I ran LDA calculations in SIESTA for 8 crystals of space group I-4m2 that contain silver, and the table collects their mean nearest-neighbour distance and density. The mean atomic mass is not a calculated result. It follows from the formula.

<table>
<tr><th>crystal</th><th>mean nearest-neighbour distance (Å)</th><th>density (g/cm³)</th><th>mean atomic mass (u)</th></tr>
<tr><td>LiBeAgS2</td><td>2.347</td><td>4.33</td><td>37.6</td></tr>
<tr><td>LiZnAgS2</td><td>2.481</td><td>5.00</td><td>48.9</td></tr>
<tr><td>LiCuAgS2</td><td>2.425</td><td>5.34</td><td>48.5</td></tr>
<tr><td>BaNiAgP2</td><td>2.581</td><td>6.45</td><td>73.2</td></tr>
<tr><td>In2AgBiSe2</td><td>2.664</td><td>6.45</td><td>117.4</td></tr>
<tr><td>AlCuAg2</td><td>2.679</td><td>8.83</td><td>76.6</td></tr>
<tr><td>Ni4CuAgSnSb</td><td>2.546</td><td>10.10</td><td>80.8</td></tr>
<tr><td>NiCu2Ag</td><td>2.566</td><td>10.16</td><td>73.4</td></tr>
</table>

Where the density is higher, the mean atomic mass is usually higher too. One case against the trend: for NiCu2Ag the density is 10.16 g/cm³ and the mean atomic mass is 73.4 u, for In2AgBiSe2 the density is 6.45 g/cm³ and the mean atomic mass is 117.4 u. The higher density here comes with the lower mean atomic mass. In2AgBiSe2 is less dense than NiCu2Ag even though its atoms are heavier. The reason is that they take up more room, with a volume per atom of 30.2 Å³ against 12.0 Å³. Density is mean atomic mass over volume per atom, so the larger volume outweighs the extra mass. Density ranges from 4.33 g/cm³ for LiBeAgS2 up to 10.16 g/cm³ for NiCu2Ag.